## Band gaps of crystals that contain chlorine

We calculated the band gaps of 11 crystals that contain chlorine with G0W0@PBE, running the calculations in VASP. The table gathers the results. The structures used here were relaxed beforehand with r2SCAN+D3(BJ), another method. Note the difference in origin: the mean atomic mass follows from the formula, not from the calculations.

```
crystal             mean atomic mass (u)  band gap (eV)
Bi2SeSCl2 (Pmc2_1)                 99.98            2.6
AlCl3 (R-3)                        33.33            8.2
HfCl4 (P2/c)                       64.06            6.4
CuBiSCl2 (Cmcm)                    75.10            1.2
ZrTiCl8 (P2)                       42.27            5.0
ZrCl4 (P2/c)                       46.60            5.9
MgCl2 (CdI2 type)                  31.74            8.1
PCl2 (P-1)                         33.96            4.5
Hg2ICl (I4mm)                     140.88            2.8
NbS2Cl2 (C2/m)                     45.59            2.6
HCl (Cmc2_1)                       18.23            9.0
```

Sort the rows by band gap and the mean atomic mass mostly drops as you go, so a larger band gap usually means a lower mean atomic mass. The trend breaks for HfCl4 and PCl2: HfCl4 has a larger band gap (6.4 eV, against 4.5 eV for PCl2), but the mean atomic mass of HfCl4 is higher, at 64.06 u against 33.96 u.

Group the crystals by whether they contain sulfur. The 3 that do have a mean band gap of 2.1 eV, the others one of 6.2 eV. Of all the crystals listed, HCl has the largest band gap and CuBiSCl2 the smallest band gap, with 9.0 eV and 1.2 eV.